The table lists the outward shift of the neighbours and defect formation energy of 9 point defects in crystals that contain oxygen, all calculated with r2SCAN in the unnamed plane-wave code.

| crystal | crystal structure | defect | mean outward shift of neighbours (Å) | defect formation energy (eV) |
|---|---|---|---|---|
| MgZnO2 | R-3m | Mg-on-Zn antisite, cell of 64 atoms | 0.0 | −2.90 |
| Y2TaNbO8 | C2 | Ta-on-Nb antisite, cell of 48 atoms | 0.0 | −0.56 |
| LaY3O6 | P3m1 | La-on-Y antisite (site 3 of 3), cell of 30 atoms | 0.1 | 0.45 |
| NaLaSeO | R3m | Na vacancy, cell of 27 atoms | 0.0 | 2.66 |
| Si3GeO8 | Cmmm | O vacancy (site 3 of 3), cell of 23 atoms | −0.2 | 5.21 |
| MgZn4O5 | R3m | O vacancy (site 2 of 5), cell of 29 atoms | −0.1 | 5.80 |
| CaMn2Si4O12 | C2 | O vacancy (site 2 of 6), cell of 37 atoms | −0.2 | 6.09 |
| MgO | wurtzite | O vacancy, cell of 47 atoms | 0.0 | 6.70 |
| Si3SnO8 | Immm | O vacancy (site 2 of 3), cell of 47 atoms | 0.1 | 6.76 |

The defect formation energy ranged from −2.90 eV for the Mg-on-Zn antisite in MgZnO2 to 6.76 eV for the O vacancy in Si3SnO8. The outward shift of the neighbours and the defect formation energy appeared unrelated across the table. Averaged over the 3 crystals that contain silicon, the defect formation energy was 6.02 eV. For the rest it was 2.02 eV. The defects carried no charge. Their energies referred to exchange of atoms with the pure elements.